The table below covers 13 crystals of space group I-42d. The heat capacity at 300 K and isotopically pure lattice thermal conductivity at 300 K in it were calculated with PBEsol, using VASP 6.6.1.

```
crystal  isobaric heat capacity at 300 K (J/(K·mol of atoms))  lattice thermal conductivity at 300 K, single isotopes (W/(m K))
In2AsP                                                     23                                                             33.88
MgSiAs2                                                    22                                                             11.73
SiS2                                                       21                                                             10.36
GaAgTe2                                                    24                                                              2.78
ScInN2                                                     19                                                             32.21
SiSe2                                                      22                                                              4.99
Cd2TeSe                                                    24                                                              4.79
CuPN2                                                      16                                                             14.90
CdGeAs2                                                    24                                                              6.86
InBN2                                                      15                                                             27.13
MgGeN2                                                     17                                                             66.13
GaInN2                                                     19                                                             61.33
InCuSe2                                                    24                                                              7.74
```

If you sort by heat capacity at 300 K, the isotopically pure lattice thermal conductivity at 300 K mostly goes down, so a higher heat capacity at 300 K tends to come with a lower isotopically pure lattice thermal conductivity at 300 K. Not every crystal fits, though. In2AsP has a heat capacity at 300 K of 23 J/(K·mol of atoms) against 21 J/(K·mol of atoms) for SiS2, but its isotopically pure lattice thermal conductivity at 300 K, at 33.88 W/(m K), is higher than the 10.36 W/(m K) of SiS2. There is another exception in GaInN2 and InBN2. Of the two, GaInN2 has the higher heat capacity at 300 K, 19 J/(K·mol of atoms) against 15 J/(K·mol of atoms), yet its isotopically pure lattice thermal conductivity at 300 K is higher than that of InBN2: 61.33 W/(m K) compared with 27.13 W/(m K). The 5 crystals that contain nitrogen have a mean heat capacity at 300 K of 17 J/(K·mol of atoms), and the rest have one of 23 J/(K·mol of atoms).